Listed are 10 films that contain oxygen with their minimum direct gap, electron affinity and surface energy, all calculated with LDA as implemented in GPAW.

```
crystal          crystal structure    film  minimum direct gap (eV)  electron affinity (eV)  surface energy (J/m²)
ZnSnO3(001)                   C2/m   5.8 Å                    2.156                    5.92                  0.906
Ta2O5(010)                    Cmmm  19.4 Å                    1.930                    5.05                  0.934
CaHfO2F2(11-20)                R3m   5.5 Å                    4.448                    2.88                  0.990
SrO(110)                 rock salt   3.6 Å                    1.920                    1.58                  1.091
Au4S3O3(100)                    C2   8.6 Å                    0.325                    5.88                  1.210
Sc2Si2O7(110)                 C2/m   5.0 Å                    3.709                    3.60                  1.247
AlInO3(11-20)                  R3c  10.2 Å                    1.919                    4.96                  1.624
GeO2(0001)                  P3_221   5.6 Å                    2.195                    6.14                  2.014
Si2N2O(110)                 Cmc2_1  14.0 Å                    3.918                    3.22                  2.082
SiO2(001)                 P4_12_12   6.8 Å                    3.692                    4.52                  2.258
```

The surface energy ranges from 0.906 J/m² for ZnSnO3(001) to 2.258 J/m² for SiO2(001). Sorting by surface energy does not bring the minimum direct gaps into any clear order.